## Table of formation energy, density and lattice parameter a for crystals of space group P-42m that contain tin

The table covers 10 crystals of space group P-42m that contain tin. Its columns give the formation energy, density and lattice parameter a. Every value comes from a calculation with PBEsol in GPAW.

```json
[
  {"crystal": "Si14SnC", "formation energy (eV/atom)": 0.1034, "density (g/cm³)": 2.822, "a (Å)": 5.37},
  {"crystal": "Si14GeSn", "formation energy (eV/atom)": 0.0381, "density (g/cm³)": 2.886, "a (Å)": 5.52},
  {"crystal": "Si14SnPb", "formation energy (eV/atom)": 0.1181, "density (g/cm³)": 3.422, "a (Å)": 5.59},
  {"crystal": "Si5SnC2", "formation energy (eV/atom)": 0.3693, "density (g/cm³)": 3.757, "a (Å)": 4.41},
  {"crystal": "Si5GeSn2", "formation energy (eV/atom)": 0.1115, "density (g/cm³)": 3.951, "a (Å)": 5.73},
  {"crystal": "Si5Sn2C", "formation energy (eV/atom)": 0.3646, "density (g/cm³)": 4.037, "a (Å)": 5.35},
  {"crystal": "Si5Sn2Pb", "formation energy (eV/atom)": 0.2132, "density (g/cm³)": 4.761, "a (Å)": 5.90},
  {"crystal": "SiGeSn2Te8", "formation energy (eV/atom)": 0.0580, "density (g/cm³)": 6.033, "a (Å)": 6.73},
  {"crystal": "LiMgPdSn", "formation energy (eV/atom)": -0.5581, "density (g/cm³)": 6.334, "a (Å)": 6.50},
  {"crystal": "Ga2Au4Sn4BiSb", "formation energy (eV/atom)": -0.1100, "density (g/cm³)": 10.018, "a (Å)": 6.60}
]
```

The lattice parameter a ranges from 4.41 Å for Si5SnC2 to 6.73 Å for SiGeSn2Te8. Crystals with a larger lattice parameter a mostly have a higher density as well. Check Si14SnPb and Si5Sn2C for yourself. Si14SnPb has the larger lattice parameter a (5.59 Å, against 5.35 Å for Si5Sn2C), yet its density (3.422 g/cm³) is lower than that of Si5Sn2C (4.037 g/cm³). Of the crystals listed, 3 contain carbon. Their lattice parameter a averages 5.04 Å, against 6.08 Å for the others.